### Computed outward shift of the neighbours and defect formation energy, point defects in crystals that contain calcium

The data set covers 21 point defects in crystals that contain calcium. Their outward shift of the neighbours and defect formation energy are computed values, from r2SCAN calculations run in VASP.

```
crystal     crystal structure                                               defect  mean outward shift of neighbours (Å)  defect formation energy (eV)
CaRh2             cubic Laves                         Ca vacancy, cell of 23 atoms                                 -0.02                         3.503
CaPd2P2                I4/mmm                         Ca vacancy, cell of 24 atoms                                  0.00                         3.398
Ca3Ag3AsP2                P-6  P vacancy (next to 3 Ag and 6 Ca), cell of 26 atoms                                  0.01                         3.708
CaSeO4                 I4_1/a                         Se vacancy, cell of 23 atoms                                 -0.33                         6.575
CaH2                     Pnma                         Ca vacancy, cell of 23 atoms                                  0.42                         4.100
CaB6                    Pm-3m                         Ca vacancy, cell of 55 atoms                                 -0.01                         2.006
K2CaC2O6                 R-3m                          K vacancy, cell of 32 atoms                                  0.11                         4.480
SrCaTi2O6               I-42m            O vacancy (site 2 of 2), cell of 39 atoms                                  0.08                         5.956
CaCO3                    R-3c                          O vacancy, cell of 39 atoms                                 -0.30                         5.009
CaAgAs                  P-62m                         Ca vacancy, cell of 26 atoms                                 -0.04                         3.966
CaAl2             cubic Laves                  Al-on-Ca antisite, cell of 24 atoms                                 -0.02                         0.854
Na3CaYSe4               P-43m                          Y vacancy, cell of 35 atoms                                  0.58                         9.003
Ca2Si                    Pnma           Ca vacancy (3-fold site), cell of 23 atoms                                  0.17                         2.878
Ca2Pd3Ge                 R-3m                         Ge vacancy, cell of 23 atoms                                  0.02                         2.663
CaRh2B2                  Fddd                          B vacancy, cell of 29 atoms                                 -0.02                         1.741
CaTeO4                 I4_1/a                          O vacancy, cell of 23 atoms                                 -0.20                         1.321
CaCl2                fluorite                         Ca vacancy, cell of 23 atoms                                  0.11                         2.215
Ca6SiBiN2               Fm-3m                  Bi-on-Si antisite, cell of 40 atoms                                  0.05                        -2.525
CaPd2As2               I4/mmm                         Pd vacancy, cell of 24 atoms                                 -0.11                         0.581
CaSi2                    R-3m                         Si vacancy, cell of 47 atoms                                  0.01                         2.627
CaCo2P2                I4/mmm                   P-on-Co antisite, cell of 25 atoms                                  0.18                         3.288
```

The values of defect formation energy span from -2.525 eV (the Bi-on-Si antisite in Ca6SiBiN2) up to 9.003 eV (the Y vacancy in Na3CaYSe4). There is no discernible trend connecting defect formation energy with outward shift of the neighbours in this set. Splitting the table, the 3 crystals that contain silicon average 0.993 eV in defect formation energy, and the remainder 3.576 eV.

All defects are neutral, and their energies refer to atoms exchanged with the pure elements.